**Outward shift of the neighbours and maximum shift of a host atom of oxygen vacancies in crystals that contain oxygen**

We ran PET-OMat-S calculations in UPET for 18 oxygen vacancies in crystals that contain oxygen and report their outward shift of the neighbours and maximum shift of a host atom in the following table.

| crystal | crystal structure | defect | mean outward shift of neighbours (Å) | max. shift of a host atom (Å) |
|---|---|---|---|---|
| Ti3VO8 | Cm | O vacancy (site 7 of 8), cell of 35 atoms | 0.16 | 0.4 |
| BiFeO3 | R3c | O vacancy, cell of 29 atoms | 0.11 | 0.2 |
| CrGaO3 | R3c | O vacancy, cell of 39 atoms | -0.08 | 0.4 |
| TaVO5 | Pnma | O vacancy (site 1 of 4), cell of 27 atoms | 0.40 | 0.4 |
| LaTaO4 | P2_1/c | O vacancy (site 4 of 4), cell of 23 atoms | 0.01 | 0.2 |
| MgZn5O6 | P3m1 | O vacancy (site 4 of 6), cell of 35 atoms | -0.18 | 0.3 |
| HfGeO4 | Cmmm | O vacancy (next to 1 Ge and 2 Hf), cell of 23 atoms | -0.10 | 0.5 |
| MgSiAs2O8 | Amm2 | O vacancy (site 3 of 4), cell of 23 atoms | -0.03 | 0.6 |
| ZrO2 | P2_1/c | O vacancy (3-fold site), cell of 23 atoms | 0.02 | 0.2 |
| MgO | rock salt | O vacancy, cell of 53 atoms | 0.00 | 0.0 |
| AlAsO4 | I-4 | O vacancy, cell of 29 atoms | -0.24 | 0.5 |
| YAl3O6 | C2/m | O vacancy (next to 3 Al), cell of 29 atoms | -0.10 | 0.5 |
| TaNbO5 | P2/m | O vacancy (site 1 of 6), cell of 27 atoms | 0.09 | 0.4 |
| VSnO4 | Cmmm | O vacancy (next to 1 Sn and 2 V), cell of 23 atoms | 0.27 | 0.4 |
| MgZn2O3 | P6_3mc | O vacancy (next to 1 Mg and 3 Zn), cell of 35 atoms | -0.11 | 0.2 |
| CuO | P4_2/mmc | O vacancy, cell of 31 atoms | -0.11 | 0.1 |
| Li5SbO5 | C2/m | O vacancy (site 2 of 3), cell of 32 atoms | 0.04 | 0.1 |
| Cu2O | Pn-3m | O vacancy, cell of 23 atoms | -0.32 | 0.3 |

The outward shift of the neighbours does not follow the maximum shift of a host atom in any clear way in this set. For the 3 entries that contain vanadium, the outward shift of the neighbours averages 0.28 Å. The remaining entries average -0.07 Å. The outward shift of the neighbours ranges from -0.32 Å for the O vacancy in Cu2O to 0.40 Å for the O vacancy in TaVO5.